### The defect formation energy and outward shift of the neighbours of nitrogen vacancies

What follows is a table of 10 nitrogen vacancies. For each, the defect formation energy and outward shift of the neighbours come from calculations with MACE-MPA-0, carried out in MACE 0.3.16.

```
crystal	crystal structure	defect	defect formation energy (eV)	mean outward shift of neighbours (Å)
AlGa5In2N8	Pm	N vacancy (site 8 of 8), cell of 31 atoms	3.6	-0.079
YN	rock salt	N vacancy, cell of 31 atoms	-0.4	0.107
Sc4InN5	Immm	N vacancy (site 2 of 3), cell of 29 atoms	2.2	0.080
ScAlN2	P3m1	N vacancy (next to 3 Al and 1 Sc), cell of 35 atoms	4.4	-0.043
TaW2N3	P-6m2	N vacancy (next to 6 W), cell of 23 atoms	1.2	-0.078
TaNb3N4	Pmm2	N vacancy (next to 5 Nb and 1 Ta), cell of 31 atoms	3.3	-0.005
Ga4AsN3	P-43m	N vacancy, cell of 31 atoms	0.5	0.046
HfTaCN	R3m	N vacancy, cell of 27 atoms	2.7	0.017
Si2GeN4	Pm	N vacancy (site 8 of 8), cell of 27 atoms	4.7	-0.065
Si3C3N8	Pm	N vacancy (site 4 of 8), cell of 41 atoms	-0.1	0.415
```

The highest defect formation energy belongs to the N vacancy in Si2GeN4 (4.7 eV), while the N vacancy in YN has the lowest (-0.4 eV). As a rule of thumb, the defect formation energy runs against the outward shift of the neighbours here. A crystal whose outward shift of the neighbours is larger mostly has a defect formation energy that is lower.

Compare the N vacancy in TaNb3N4 and the N vacancy in TaW2N3: the outward shift of the neighbours is larger for the N vacancy in TaNb3N4 (-0.005 Å, against -0.078 Å), while the defect formation energy is higher (3.3 eV, against 1.2 eV). Another case of this kind involves the N vacancy in Si2GeN4 and the N vacancy in AlGa5In2N8. With a larger outward shift of the neighbours of -0.065 Å against -0.079 Å for the N vacancy in AlGa5In2N8, the N vacancy in Si2GeN4 might be expected to follow the tendency, yet its defect formation energy of 4.7 eV is higher than the 3.6 eV found for the N vacancy in AlGa5In2N8. The crystals the N vacancy in AlGa5In2N8 and the N vacancy in TaW2N3 have nearly the same outward shift of the neighbours, -0.079 Å and -0.078 Å, yet their defect formation energy differs clearly: 3.6 eV against 1.2 eV. The defects considered here are neutral, and their energies refer to atoms exchanged with the pure elements.